## Table of calculated band gap, density, formation energy and mean nearest-neighbour distance: crystals of space group Pm that contain oxygen

Below are 9 crystals of space group Pm that contain oxygen, each with its band gap, density, formation energy and mean nearest-neighbour distance as calculated with rev-vdW-DF2 in VASP.

```
crystal      band gap (eV)  density (g/cm³)  formation energy (eV/atom)  mean nearest-neighbour distance (Å)
MgGeO2               2.026             3.67                       −1.92                                 1.91
MoSiAs2O8            1.647             3.80                       −1.80                                 1.73
Cr3WO12              1.051             4.60                       −1.79                                 1.69
Mo3TeO12             0.000             5.03                       −1.71                                 1.80
Cr2ReMoO12           0.000             5.03                       −1.73                                 1.74
WMo3O12              1.343             5.40                       −2.11                                 1.78
CdSnO2               0.503             6.08                       −1.15                                 2.14
CuSnO2               0.000             6.42                       −0.93                                 2.04
Mo4Te3Se3O2          0.000             7.05                       −0.65                                 2.37
```

A larger band gap tends to go with a lower formation energy in this table. The tendency does not hold between CdSnO2 and Cr2ReMoO12: the band gap is 0.503 eV for CdSnO2 and 0.000 eV for Cr2ReMoO12, but the formation energy is −1.15 eV/atom for CdSnO2 and −1.73 eV/atom for Cr2ReMoO12, so CdSnO2 has the higher formation energy.